Results for crystals of three elements: Fermi velocity, density of states near the Fermi level and formation energy

Below are 9 crystals of three elements with their Fermi velocity, density of states near the Fermi level and formation energy, each calculated in VASP 6.6.1 using PBEsol.

```
crystal     structure  mean Fermi velocity (×10⁵ m/s)  DOS within 0.2 eV of the Fermi level (states/eV per atom)  formation energy (eV/atom)
MnCoNi2          C2/m                           2.402                                                      1.290                      0.0499
HfRuSi   half-Heusler                           3.065                                                      1.267                     −0.4216
Ta2CoNi          Pmmm                           3.972                                                      0.993                     −0.1512
TiAl2Ru       Heusler                           2.544                                                      0.981                     −0.4455
TiMoC2           Pmm2                           2.613                                                      0.858                     −0.1476
TaSiGe2         P-4m2                           3.400                                                      0.751                      0.7049
ZnRuAs2           R3m                           3.767                                                      0.741                      0.2056
Al2CoCu          P2/m                           4.221                                                      0.555                     −0.1850
Hg2AsF           P3m1                           6.460                                                      0.294                     −0.3668
```

The density of states near the Fermi level is highest for MnCoNi2, at 1.290 states/eV per atom, and lowest for Hg2AsF, at 0.294 states/eV per atom. Across the table, densities of states near the Fermi level and Fermi velocities mostly move in opposite directions. Exceptions exist, among them HfRuSi and TiAl2Ru. The density of states near the Fermi level of HfRuSi is higher (1.267 states/eV per atom versus 0.981 states/eV per atom), while its Fermi velocity is higher (3.065 ×10⁵ m/s versus 2.544 ×10⁵ m/s). Ta2CoNi and TiMoC2 likewise go against the tendency. The density of states near the Fermi level of Ta2CoNi is higher (0.993 states/eV per atom against 0.858 states/eV per atom), while its Fermi velocity is higher (3.972 ×10⁵ m/s against 2.613 ×10⁵ m/s for TiMoC2).